I ran PBEsol calculations in GPAW for 9 films that contain oxygen. The table gives their mean nearest-neighbour distance, minimum direct gap and surface energy.

| crystal | crystal structure | film | mean nearest-neighbour distance (Å) | minimum direct gap (eV) | surface energy (J/m²) |
|---|---|---|---|---|---|
| HfO2(001) | rutile | 8.0 Å | 2.001 | 3.233 | 2.19 |
| La2MgTiO6(010) | P2_1/c | 5.6 Å | 1.993 | 3.451 | 1.13 |
| MgZr2O5(001) | Cmcm | 15.6 Å | 1.981 | 3.988 | 1.63 |
| HfTiO4(100) | P2_1 | 9.7 Å | 1.946 | 2.365 | 1.44 |
| GeO2(100) | P4_2/mnm | 6.6 Å | 1.857 | 2.359 | 1.10 |
| TiO2(110) | C2/m | 10.7 Å | 1.829 | 2.820 | 0.70 |
| Al4SiO8(001) | C2/m | 14.8 Å | 1.776 | 2.595 | 1.87 |
| Al2O3(11-20) | R-3 | 4.8 Å | 1.770 | 3.535 | 1.64 |
| CaSO4(001) | Cmcm | 3.5 Å | 1.640 | 5.530 | 0.40 |

For minimum direct gap, CaSO4(001) is at the top with 5.530 eV. GeO2(100) is at the bottom with 2.359 eV. Sorting by mean nearest-neighbour distance doesn't bring the minimum direct gap into any clear order.